**Results for crystals of the CdI2 type: lattice parameter c and band gap**

The table below lists the lattice parameter c and band gap of 7 crystals of the CdI2 type, calculated with optB86b-vdW in VASP 6.6.1.

| crystal | c (Å) | band gap (eV) |
|---|---|---|
| NbTe2 | 6.8095 | 0.000 |
| HfSe2 | 6.1772 | 0.349 |
| GeSe2 | 6.0559 | 0.000 |
| SnS2 | 5.8760 | 1.204 |
| HfS2 | 5.8442 | 0.945 |
| PtTe2 | 5.2421 | 0.000 |
| PtS2 | 4.9107 | 0.294 |

In this table, the lattice parameter c shows no clear dependence on the band gap.